Table of shear modulus, Poisson's ratio, formation energy and bulk modulus for crystals of space group R-3m that contain sulfur

Below are 9 crystals of space group R-3m that contain sulfur. For each, the shear modulus, Poisson's ratio, formation energy and bulk modulus are given. The values come from SevenNet-0 calculations in SevenNet.

| crystal | shear modulus (GPa) | Poisson's ratio | formation energy (eV/atom) | bulk modulus (GPa) |
|---|---|---|---|---|
| CoCu5S8 | 20.69 | 0.41 | -0.120 | 105 |
| HfSnS4 | 19.32 | 0.40 | -0.779 | 88 |
| Ge2SeS | 32.45 | 0.26 | -0.170 | 57 |
| Sn2SeS | 19.18 | 0.33 | -0.424 | 51 |
| In2TeS | 5.23 | 0.45 | -0.344 | 50 |
| K2ZnS2O6 | 23.14 | 0.30 | -1.588 | 50 |
| Pb7Se3S4 | 21.16 | 0.30 | -0.555 | 46 |
| SnPb4Se3S2 | 20.15 | 0.31 | -0.534 | 46 |
| Pb2SeS | 21.04 | 0.30 | -0.557 | 46 |

The shear modulus and the Poisson's ratio tend to move in opposite directions. A higher shear modulus usually comes with a lower Poisson's ratio. Not every pair fits. For CoCu5S8 the shear modulus is 20.69 GPa and the Poisson's ratio is 0.41. For Sn2SeS they are 19.18 GPa and 0.33. The Poisson's ratio of CoCu5S8 is higher, although its shear modulus is higher. The highest Poisson's ratio belongs to In2TeS, at 0.45. The lowest Poisson's ratio belongs to Ge2SeS, at 0.26.